Calculated substitution energy and change in volume per atom for point defects in crystals that contain germanium

This entry recorded the substitution energy and change in volume per atom of 11 point defects in crystals that contain germanium. All values were calculated at the PBE level with VASP.

```
crystal,crystal structure,defect,substitution energy (eV),change in volume (%)
SiGe,R3m,"B-doped, cell of 32 atoms",0.93,-2.818
SiGe3Sn2,P3m1,"Al-doped, cell of 24 atoms",-0.01,-2.017
Mg2Ge,antifluorite,"As-doped, cell of 24 atoms",-0.47,0.035
Si2GeN4,I-42d,"Al-doped, cell of 28 atoms",-1.48,0.088
Si3Ge2,Cm,"As-doped, cell of 30 atoms",0.57,0.398
Si4GeSnC4,P3m1,"B-doped, cell of 30 atoms",-0.21,1.569
TiGe2SnO6,R3m,"Nb-doped, cell of 40 atoms",1.24,1.845
Si2Ge3Sn,P3m1,"In-doped, cell of 24 atoms",0.34,2.064
Co4SiGe3,R3,"Sb-doped, cell of 32 atoms",1.78,2.750
Ge3N4,Fd-3m,"In-doped, cell of 28 atoms",1.96,3.561
Hf3Ge3N8,P-6,"Bi-doped, cell of 28 atoms",2.90,4.127
```

Crystals with a larger change in volume per atom tended to have a higher substitution energy as well. Not every crystal followed this tendency. B-doped Si4GeSnC4, with a change in volume per atom of 1.569 %, had a larger change in volume per atom than B-doped SiGe (−2.818 %), yet its substitution energy of −0.21 eV was lower than the 0.93 eV of B-doped SiGe. Al-doped Si2GeN4 and Al-doped SiGe3Sn2 likewise did not follow the tendency: with 0.088 % against −2.017 %, Al-doped Si2GeN4 had the larger change in volume per atom, while its substitution energy was lower, at −1.48 eV against −0.01 eV for Al-doped SiGe3Sn2. Bi-doped Hf3Ge3N8 showed the largest change in volume per atom in the table (4.127 %), while the smallest change in volume per atom, −2.818 %, was found for B-doped SiGe. Taken separately, the 3 crystals that contain nitrogen averaged 2.592 % in change in volume per atom, while the others averaged 0.478 %. The energies listed were for neutral defects, where atoms were exchanged with the pure elements.